## Computed distance to the site's neighbours and change in volume per atom for point defects in crystals that contain zinc

The following table gives calculated distance to the site's neighbours and change in volume per atom for 8 point defects in crystals that contain zinc. The calculations used r2SCAN and were carried out in the unnamed plane-wave code.

| crystal | crystal structure | defect | mean distance to neighbours (Å) | change in volume (%) |
|---|---|---|---|---|
| ZnAgPt2 | P4/mmm | Mg-doped, cell of 32 atoms | 2.764 | -0.39 |
| MgZn3O4 | P3m1 | N-doped, cell of 32 atoms | 1.975 | 0.20 |
| Zn2CuAs2O8 | P-1 | 6.25% N | 1.793 | 0.49 |
| Zn3Hg3Te2Se3S | P31m | Ga-doped, cell of 36 atoms | 2.598 | 1.16 |
| TiZnO3 | R-3 | Ag-doped, cell of 40 atoms | 2.236 | 1.71 |
| ZnGeO3 | R3c | S-doped, cell of 40 atoms | 2.190 | 3.67 |
| Cu2ZnSnSe4 | I-4 | In-doped, cell of 32 atoms | 2.621 | 4.08 |
| MgZnSi2O6 | R3 | Sb-doped, cell of 40 atoms | 2.072 | 4.57 |

There is no clear connection here between distance to the site's neighbours and change in volume per atom. The distance to the site's neighbours spans a range from 1.793 Å for Zn2CuAs2O8 with 6.25% N up to 2.764 Å for Mg-doped ZnAgPt2.